### Minimum optical phonon frequency, band gap, maximum zone-centre phonon frequency without LO shift and volume per atom in crystals that contain sulfur

Calculations with LDA in CP2K gave the minimum optical phonon frequency, band gap, maximum zone-centre phonon frequency without LO shift and volume per atom of 15 crystals that contain sulfur. The table shows the results.

```json
[
  {"crystal": "CuS2 (R-3m)", "min. optical phonon at Γ (cm⁻¹)": 140, "band gap (eV)": 0.00, "max. phonon at Γ, no LO shift (cm⁻¹)": 292.7, "volume per atom (Å³)": 15.3},
  {"crystal": "PbSO (P4/nmm)", "min. optical phonon at Γ (cm⁻¹)": -155, "band gap (eV)": 0.00, "max. phonon at Γ, no LO shift (cm⁻¹)": 536.1, "volume per atom (Å³)": 16.6},
  {"crystal": "TiS2 (P-3m1)", "min. optical phonon at Γ (cm⁻¹)": 191, "band gap (eV)": 0.00, "max. phonon at Γ, no LO shift (cm⁻¹)": 393.1, "volume per atom (Å³)": 17.3},
  {"crystal": "TiSnS4 (P-3m1)", "min. optical phonon at Γ (cm⁻¹)": 36, "band gap (eV)": 0.00, "max. phonon at Γ, no LO shift (cm⁻¹)": 373.9, "volume per atom (Å³)": 19.5},
  {"crystal": "Ga2Cu2Se3S (C2)", "min. optical phonon at Γ (cm⁻¹)": 70, "band gap (eV)": 0.27, "max. phonon at Γ, no LO shift (cm⁻¹)": 334.4, "volume per atom (Å³)": 20.2},
  {"crystal": "ZrSnS4 (P2/m)", "min. optical phonon at Γ (cm⁻¹)": 43, "band gap (eV)": 0.00, "max. phonon at Γ, no LO shift (cm⁻¹)": 335.5, "volume per atom (Å³)": 21.2},
  {"crystal": "Zn2CdHgS4 (P3m1)", "min. optical phonon at Γ (cm⁻¹)": 30, "band gap (eV)": 0.63, "max. phonon at Γ, no LO shift (cm⁻¹)": 347.3, "volume per atom (Å³)": 21.5},
  {"crystal": "ZnPb2SeS2 (P3m1)", "min. optical phonon at Γ (cm⁻¹)": 43, "band gap (eV)": 0.00, "max. phonon at Γ, no LO shift (cm⁻¹)": 245.7, "volume per atom (Å³)": 22.5},
  {"crystal": "GaInS2 (P6_3mc)", "min. optical phonon at Γ (cm⁻¹)": 20, "band gap (eV)": 0.89, "max. phonon at Γ, no LO shift (cm⁻¹)": 332.6, "volume per atom (Å³)": 22.8},
  {"crystal": "RbYS2 (R-3m)", "min. optical phonon at Γ (cm⁻¹)": 86, "band gap (eV)": 1.97, "max. phonon at Γ, no LO shift (cm⁻¹)": 279.2, "volume per atom (Å³)": 25.4},
  {"crystal": "SnPbSeS (P3m1)", "min. optical phonon at Γ (cm⁻¹)": 41, "band gap (eV)": 0.00, "max. phonon at Γ, no LO shift (cm⁻¹)": 212.0, "volume per atom (Å³)": 26.3},
  {"crystal": "SnPb2TeS2 (Immm)", "min. optical phonon at Γ (cm⁻¹)": -50, "band gap (eV)": 0.00, "max. phonon at Γ, no LO shift (cm⁻¹)": 196.1, "volume per atom (Å³)": 26.4},
  {"crystal": "Sn2TeS (P4/mmm)", "min. optical phonon at Γ (cm⁻¹)": -104, "band gap (eV)": 0.00, "max. phonon at Γ, no LO shift (cm⁻¹)": 105.9, "volume per atom (Å³)": 27.1},
  {"crystal": "InSbTe2S (R3m)", "min. optical phonon at Γ (cm⁻¹)": 53, "band gap (eV)": 0.00, "max. phonon at Γ, no LO shift (cm⁻¹)": 216.9, "volume per atom (Å³)": 27.2},
  {"crystal": "Bi2SbTe2S (P-3m1)", "min. optical phonon at Γ (cm⁻¹)": 54, "band gap (eV)": 0.00, "max. phonon at Γ, no LO shift (cm⁻¹)": 176.8, "volume per atom (Å³)": 28.5}
]
```

Bi2SbTe2S has the largest volume per atom in the table, 28.5 Å³. CuS2 has the smallest, 15.3 Å³. There is an inverse trend between the volume per atom and the maximum zone-centre phonon frequency without LO shift. Crystals with a larger volume per atom mostly show a lower maximum zone-centre phonon frequency without LO shift. Zn2CdHgS4 and CuS2 break the pattern. The volume per atom is 21.5 Å³ for Zn2CdHgS4 and 15.3 Å³ for CuS2. The maximum zone-centre phonon frequency without LO shift is 347.3 cm⁻¹ for Zn2CdHgS4 and 292.7 cm⁻¹ for CuS2, so that of Zn2CdHgS4 is higher. Among these crystals, 4 contain tellurium. Their mean volume per atom is 27.3 Å³. For the rest it is 20.8 Å³.

Imaginary phonon frequencies appear in the table with a minus sign. Their presence means this form of the structure is not stable.